### Elastic constant C13, Young's modulus, elastic constant C12 and minimum direct gap calculated for crystals of three elements

The following table gives elastic constant C13, Young's modulus, elastic constant C12 and minimum direct gap for 13 crystals of three elements. The values were obtained with PBEsol, as implemented in CP2K 2026.2.

| crystal | C13 (GPa) | Young's modulus (GPa) | C12 (GPa) | minimum direct gap (eV) |
|---|---|---|---|---|
| ScAlN2 (P4/mmm) | 131.4 | 419.6 | 58.1 | 0.58 |
| ScInN2 (P4/mmm) | 126.3 | 296.6 | 82.0 | 0.76 |
| B2PN (R3m) | 72.5 | 442.2 | 91.6 | 1.38 |
| KCoO2 (R-3m) | 72.3 | 208.9 | 84.6 | 1.03 |
| CsNbO3 (P4mm) | 46.6 | 79.5 | 94.0 | 2.53 |
| Al3SbAs2 (P3m1) | 31.7 | 86.6 | 37.6 | 0.55 |
| RbYS2 (R-3m) | 26.2 | 73.1 | 25.0 | 2.83 |
| LiInS2 (I4_1/amd) | 25.2 | 89.6 | 28.3 | 1.48 |
| In3IBr2 (P-6m2) | 19.8 | 12.1 | 15.4 | 0.72 |
| LiInSe2 (I4_1/amd) | 19.3 | 71.0 | 23.1 | 0.91 |
| Li3Cl2F (I4/mmm) | 18.5 | 57.1 | 12.2 | 6.14 |
| RbBrO3 (R3m) | 10.7 | 34.6 | 10.4 | 3.48 |
| CsLiI2 (P-3m1) | 10.0 | 16.8 | 8.5 | 3.22 |

As a tendency, the Young's modulus is higher for the crystals with a higher elastic constant C13. CsNbO3 does not follow this tendency: its elastic constant C13 is higher than that of LiInS2 (46.6 GPa compared with 25.2 GPa), yet its Young's modulus is lower (79.5 GPa compared with 89.6 GPa). Of the crystals listed, ScAlN2 has the highest elastic constant C13 (131.4 GPa) and CsLiI2 the lowest (10.0 GPa).